### Maximum shift of a host atom, outward shift of the neighbours and defect formation energy of barium vacancies

The table lists 7 barium vacancies with their maximum shift of a host atom, outward shift of the neighbours and defect formation energy. All values were calculated with PET-OMAD-S in UPET 0.3.1.

```
crystal   crystal structure                        defect  max. shift of a host atom (Å)  mean outward shift of neighbours (Å)  defect formation energy (eV)
BaPbSO6               F-43m  Ba vacancy, cell of 35 atoms                            0.5                                  0.23                           7.4
BaSi2             CdI2 type  Ba vacancy, cell of 26 atoms                            0.1                                  0.01                           2.4
BaPtP                 P2_13  Ba vacancy, cell of 23 atoms                            0.1                                 -0.02                           2.8
BaAl4                I4/mmm  Ba vacancy, cell of 44 atoms                            0.1                                 -0.03                           1.9
BaAg2As2             I4/mmm  Ba vacancy, cell of 24 atoms                            0.1                                 -0.04                           3.5
BaAl2           cubic Laves  Ba vacancy, cell of 23 atoms                            0.1                                 -0.05                           1.4
Ba                      bcc  Ba vacancy, cell of 31 atoms                            0.2                                 -0.17                           0.7
```

The outward shift of the neighbours and the defect formation energy tend to rise together. A larger outward shift of the neighbours usually comes with a higher defect formation energy. Among the departures from this tendency is the Ba vacancy in BaSi2. Its outward shift of the neighbours of 0.01 Å exceeds the -0.04 Å of the Ba vacancy in BaAg2As2, whereas its defect formation energy (2.4 eV) is lower than the 3.5 eV found for the Ba vacancy in BaAg2As2. The Ba vacancy in BaPbSO6 has the highest defect formation energy in the table, 7.4 eV. The Ba vacancy in Ba has the lowest, 0.7 eV. The defect energies refer to neutral defects. Atoms that are added or removed come from or go to the pure elements.